**Debye temperature and Young's modulus: calculated values for crystals of three elements**

For 18 crystals of three elements, the Debye temperature and Young's modulus were calculated with PET-OMAD-S in UPET. The results are listed in the table below.

```
crystal           elastic Debye temperature (K)  Young's modulus (GPa)
Sc3InN4 (Cmmm)                            701.4                  313.8
HfNbAl6 (Cmmm)                            511.8                  205.5
AlB2As3 (I-4m2)                           477.4                  155.5
TiWN (Cm)                                 475.4                  316.2
BSi2Sb (I-42d)                            458.5                  143.1
HfSn3O8 (Immm)                            438.2                  183.2
Al4NiOs3 (Im-3m)                          432.1                  282.7
Si2Ge3C (Cm)                              405.0                  112.4
ScAl3Ir4 (Im-3m)                          404.5                  292.1
BiVO4 (P4/nbm)                            368.8                  125.8
AlPtW6 (Pm-3)                             362.9                  341.5
W2GeSn3 (Cm)                              357.4                  242.2
NaLiSe (P4/nmm)                           317.3                   50.8
Al3Sb2As (P3m1)                           296.0                   74.5
Sc4CuAg3 (Im-3m)                          291.8                   90.1
Si3Ge3Sn4 (Imm2)                          264.8                   71.2
Zr2GaBi (Amm2)                            242.1                   96.7
Mg6BiSb3 (Cm)                             222.8                   47.4
```

As a rule, a higher Debye temperature goes with a higher Young's modulus, though not in every case. Compare AlB2As3 (Debye temperature 477.4 K, Young's modulus 155.5 GPa) with AlPtW6 (Debye temperature 362.9 K, Young's modulus 341.5 GPa). The Debye temperature is higher for AlB2As3, but the Young's modulus is lower, contrary to the tendency.

In the same way, the Young's modulus of BSi2Sb (143.1 GPa) is lower than that of ScAl3Ir4 (292.1 GPa), even though BSi2Sb has the higher Debye temperature of the two (458.5 K and 404.5 K respectively). BiVO4 and AlPtW6 have nearly the same Debye temperature (368.8 K and 362.9 K) but clearly different Young's moduli (125.8 GPa and 341.5 GPa). The mean Young's modulus is 300.0 GPa for the 3 crystals that contain tungsten and 149.7 GPa for all others.